Here we collect calculated values of the effective hole mass and elastic constant C33 for 14 crystals of three elements. Every value comes from LDA calculations run in GPAW.

```
crystal  structure  hole mass (mₑ)  C33 (GPa)
AlInO3         R3c            2.63        267
Ba2PI         R-3m            1.03         46
MoTeSe       P-6m2            0.73         56
TiSi2C3      I-4m2            0.72        338
LiAlSe2       R-3m            0.48         89
AlAuO2        R-3m            0.40        548
Mg2PI         R-3m            0.37         86
AlBP2          R3m            0.35        294
MgHgS2       P-4m2            0.34         69
BeHgS2       P-4m2            0.30        127
Al2AsP         R3m            0.28        160
CuBTe2       I-42d            0.21        126
Al2SbAs        R3m            0.19        127
GaAlAs2      P-4m2            0.15        115
```

The effective hole mass ranges from 0.15 mₑ for GaAlAs2 up to 2.63 mₑ for AlInO3. In this table there is no clear relation between the effective hole mass and the elastic constant C33.